For 18 crystals of space group P-4m2, PBE calculations in VASP yield the volume per atom, Young's modulus and Poisson's ratio shown in the table.

```
crystal,volume per atom (Å³),Young's modulus (GPa),Poisson's ratio
SiC3,8.1,593.5,0.141
GaAlN2,11.2,276.4,0.247
Si3C,14.9,196.6,0.233
ZrTiPd2Sn2,20.9,134.5,0.310
Al4AsP3,21.5,113.9,0.259
Ga2AsP,22.2,112.0,0.227
Al2AsP,22.1,109.0,0.257
Si2GeSn,24.8,105.6,0.218
Ga3AlAs4,23.7,100.2,0.235
AlGaIn2As4,26.5,77.6,0.263
ZnCdO2,14.6,74.8,0.385
In2AsP,28.0,70.5,0.279
Al4BiSb3,31.0,68.5,0.256
Al2GaInSb4,31.6,65.6,0.257
CdZnS2,23.0,63.4,0.328
InAuP2,23.1,61.0,0.338
Ge2SnPb,31.7,55.4,0.268
MgMnSe2,25.8,40.5,0.356
```

A higher Young's modulus usually goes with a smaller volume per atom in this set. Compare Ga2AsP and ZnCdO2. The Young's modulus of Ga2AsP is higher, 112.0 GPa against 74.8 GPa, yet its volume per atom of 22.2 Å³ is larger than the 14.6 Å³ of ZnCdO2. Moving one element down its group, the Young's modulus shows no steady trend: Al2AsP 109.0 GPa, Ga2AsP 112.0 GPa, In2AsP 70.5 GPa. Averaged over the 3 crystals that contain silicon, the Young's modulus is 298.6 GPa. The other crystals average 94.9 GPa. SiC3 tops the table in Young's modulus with 593.5 GPa. MgMnSe2 sits at the bottom with 40.5 GPa.

With PBE, volumes usually run slightly above measured values, so densities run slightly low.